## Crystals of space group Pm: shear modulus, bulk modulus, density and maximum zone-centre phonon frequency without LO shift

For 11 crystals of space group Pm, the shear modulus, bulk modulus, density and maximum zone-centre phonon frequency without LO shift were calculated in MACE at the MACE-MPA-0 level and are listed in the table.

```
crystal	shear modulus (GPa)	bulk modulus (GPa)	density (g/cm³)	max. phonon at Γ, no LO shift (cm⁻¹)
NaLiMn2S4	6.49	28	2.5	436.98
ZnSnS2	10.71	39	4.3	282.24
Pd3PtSiGe3	44.23	124	9.8	308.54
Ni2PdRuGe4	48.47	127	8.6	254.47
Al10Ni3PtRh	56.66	125	5.1	382.30
Cr3WO8	58.05	113	5.6	675.87
Pd3RuSi2Ge2	58.08	138	8.5	316.17
PdPt3Si3Ge	60.54	169	11.4	345.55
Al4Ni3Pt	60.67	158	7.7	362.91
ZrTi3Si4	87.17	144	4.6	389.52
Hf3Nb2Cr3N8	90.16	225	9.9	527.46
```

PdPt3Si3Ge has the highest density, at 11.4 g/cm³. NaLiMn2S4 has the lowest, at 2.5 g/cm³. Sorting by density roughly sorts by bulk modulus too: a higher density mostly goes with a higher bulk modulus. Pd3PtSiGe3 and ZrTi3Si4 break the pattern. Pd3PtSiGe3 has the higher density, 9.8 g/cm³ to 4.6 g/cm³, but its bulk modulus is lower, 124 GPa to 144 GPa. With a density of 9.8 g/cm³ for Pd3PtSiGe3 and 9.9 g/cm³ for Hf3Nb2Cr3N8, the two are close in density, yet their bulk moduli differ clearly: 124 GPa against 225 GPa.

These calculations say nothing about whether each crystal can be made. Some of them have never been more than hypothetical.